Calculated mean nearest-neighbour distance, formation energy and density of states near the Fermi level of crystals of two elements

Using VASP 6.6.1 with PBEsol, we computed the mean nearest-neighbour distance, formation energy and density of states near the Fermi level of 10 crystals of two elements, and the table reports the results.

```
crystal	mean nearest-neighbour distance (Å)	formation energy (eV/atom)	DOS within 0.2 eV of the Fermi level (states/eV per atom)
Ag3W5 (C2/m)	2.62	0.63	0.711
Fe3Ni (R-3m)	2.42	0.03	1.001
Hf5Cd (P-62m)	3.08	0.02	0.779
NbRe3 (P4/mmm)	2.70	0.02	0.892
AgSn (R-3m)	2.92	0.02	0.328
WMo3 (R-3m)	2.71	0.00	0.573
WMo2 (C2/m)	2.72	-0.01	0.541
GaAg (R-3m)	2.79	-0.03	0.338
TaNi (P4/nmm)	2.56	-0.25	0.545
Mg2Sb (I4/mmm)	2.94	-0.29	0.284
```

The highest density of states near the Fermi level in the table belongs to Fe3Ni (1.001 states/eV per atom), and the lowest to Mg2Sb (0.284 states/eV per atom). A higher formation energy is mostly accompanied by a higher density of states near the Fermi level in this set, though not in every case. AgSn runs against this trend. Its formation energy is higher than that of TaNi (0.02 eV/atom against -0.25 eV/atom), yet its density of states near the Fermi level is lower (0.328 states/eV per atom against 0.545 states/eV per atom).